Results for crystals that contain nickel: densities of states near the Fermi level

The calculations used BLYP as implemented in SIESTA 5.4.2. They were carried out for 9 crystals that contain nickel. The table gives the resulting densities of states near the Fermi level. The calculations used structures relaxed earlier with PBEsol. The column of mean atomic mass was not calculated. It is derived from each formula.

```
crystal    structure  DOS within 0.2 eV of the Fermi level (states/eV per atom)  mean atomic mass (u)
CoNiPt2         Pmmm                                                        1.1                126.95
NiPtRu6        P-6m2                                                        1.2                107.52
FeNi6Pt       P4/mmm                                                        1.2                 75.39
FeNiPd          Imm2                                                        0.7                 73.65
Fe2CoNi         P3m1                                                        1.7                 57.33
Ni2SiGe       Pmc2_1                                                        0.3                 54.53
Al3Ni2Cu3       P4mm                                                        0.4                 48.62
Al3Ni2         P-3m1                                                        0.2                 39.67
CoNiB2          Amm2                                                        0.5                 34.81
```

The density of states near the Fermi level ranges from 0.2 states/eV per atom for Al3Ni2 to 1.7 states/eV per atom for Fe2CoNi. In most pairs of crystals, the one with the higher mean atomic mass also has the higher density of states near the Fermi level. Compare CoNiPt2 with Fe2CoNi. CoNiPt2 has the higher mean atomic mass of the two, 126.95 u against 57.33 u. Its density of states near the Fermi level is still lower, 1.1 states/eV per atom against 1.7 states/eV per atom. This pair is an exception. A further exception involves Ni2SiGe and CoNiB2. The mean atomic mass is 54.53 u for Ni2SiGe and 34.81 u for CoNiB2. So Ni2SiGe has the higher mean atomic mass. Its density of states near the Fermi level of 0.3 states/eV per atom is nevertheless lower than the 0.5 states/eV per atom of CoNiB2. Taken together, the 3 crystals that contain iron average 1.2 states/eV per atom in density of states near the Fermi level. The remaining crystals average 0.6 states/eV per atom.